## Mean nearest-neighbour distance and surface energy for films that contain aluminium

Using PET-OMAD-S as implemented in UPET, the mean nearest-neighbour distance and surface energy were calculated for 11 films that contain aluminium. The results are shown below.

| crystal | crystal structure | film | mean nearest-neighbour distance (Å) | surface energy (J/m²) |
|---|---|---|---|---|
| Al7Cu(11-20) | R-3m | 5.7 Å | 2.6566 | 1.1 |
| Al2Ga3InSb6(10-10) | P31m | 6.6 Å | 2.6429 | 0.5 |
| Al2Ga3Sb4As(010) | Cm | 8.6 Å | 2.5658 | 0.5 |
| VAl(11-20) | WC type | 5.5 Å | 2.4979 | 2.0 |
| AlCu(100) | C2/m | 15.9 Å | 2.4399 | 1.7 |
| NaAlSeS(11-20) | R3m | 5.4 Å | 2.4395 | 0.6 |
| Al2AsP(100) | Pmn2_1 | 9.8 Å | 2.3641 | 0.8 |
| Al2GaAsP2(010) | Imm2 | 7.8 Å | 2.3558 | 0.9 |
| GaAlP2(11-20) | P3m1 | 3.9 Å | 2.2939 | 0.8 |
| AlBP2(11-20) | P3m1 | 13.9 Å | 2.0598 | 0.7 |
| AlWO4(010) | P2_1/c | 9.0 Å | 1.8639 | 1.2 |

The mean nearest-neighbour distance ranges from 1.8639 Å for AlWO4(010) up to 2.6566 Å for Al7Cu(11-20). For this set, the surface energy and the mean nearest-neighbour distance appear to be unrelated.